## Entropy at 298 K and static permittivity in crystals that contain fluorine

Calculations with PBEsol in Quantum ESPRESSO 7.5 give the entropy at 298 K and static permittivity shown here. The set holds 10 crystals that contain fluorine.

<table>
<tr><th>crystal</th><th>structure</th><th>entropy at 298 K (J/(K·mol of atoms))</th><th>static relative permittivity</th></tr>
<tr><td>LiHF2</td><td>R-3m</td><td>17</td><td>7.02</td></tr>
<tr><td>BeF2</td><td>P3_121</td><td>18</td><td>3.43</td></tr>
<tr><td>NaHF2</td><td>R-3m</td><td>22</td><td>4.32</td></tr>
<tr><td>KMgF3</td><td>cubic perovskite</td><td>25</td><td>6.93</td></tr>
<tr><td>ZnF2</td><td>rutile</td><td>26</td><td>7.89</td></tr>
<tr><td>BaSrF4</td><td>P4/mmm</td><td>30</td><td>7.96</td></tr>
<tr><td>KZnF3</td><td>cubic perovskite</td><td>30</td><td>9.55</td></tr>
<tr><td>CsCaF3</td><td>cubic perovskite</td><td>34</td><td>9.85</td></tr>
<tr><td>CsK3F4</td><td>Pm-3m</td><td>40</td><td>11.38</td></tr>
<tr><td>CsF</td><td>rock salt</td><td>47</td><td>10.02</td></tr>
</table>

As a rule, a higher static permittivity goes with a higher entropy at 298 K. Some crystals may not follow it. LiHF2 goes against this. Its static permittivity is higher than that of NaHF2, 7.02 against 4.32. Yet its entropy at 298 K is lower: 17 J/(K·mol of atoms) against 22 J/(K·mol of atoms).